On the band gap and maximum atomic spin moment of crystals of three elements

We calculated the band gap and maximum atomic spin moment of 10 crystals of three elements with HSE06 in VASP. The table reports the results. Before these calculations, the structures were relaxed with r2SCAN+rVV10. Unlike the other columns, the mean atomic mass requires no calculation beyond the formula.

\begin{tabular}{lrrr}
\hline
crystal & band gap (eV) & mean atomic mass (u) & max. spin moment of an atom (μB) \\
\hline
MnSb2F12 (P-1) & 4.3 & 35.1 & 4.65 \\
ScFeO3 (P4mm) & 3.8 & 29.8 & 4.07 \\
LaFeO3 (P4mm) & 3.6 & 48.6 & 4.08 \\
NiPSe3 (R-3) & 2.5 & 65.3 & 1.44 \\
CrSb2F12 (P-1) & 2.1 & 34.9 & 3.76 \\
Ga2Fe2S5 (P-3m1) & 1.7 & 45.7 & 3.60 \\
CrSBr (Pmmn) & 1.7 & 54.7 & 3.11 \\
ZrCrSe4 (P2/m) & 0.0 & 76.5 & 3.08 \\
TiV2S6 (P-31m) & 0.0 & 38.0 & 1.34 \\
ReWTe4 (P-3m1) & 0.0 & 146.7 & 1.14 \\
\hline
\end{tabular}

- The maximum atomic spin moment ranges from 1.14 μB for ReWTe4 to 4.65 μB for MnSb2F12.
- The maximum atomic spin moment broadly follows the band gap.
- One exception is NiPSe3. Its band gap of 2.5 eV exceeds the 1.7 eV of Ga2Fe2S5, but its maximum atomic spin moment (1.44 μB) is smaller than that of Ga2Fe2S5 (3.60 μB).
- A mean maximum atomic spin moment of 3.92 μB holds for the 3 crystals that contain iron. The rest have a mean of 2.65 μB.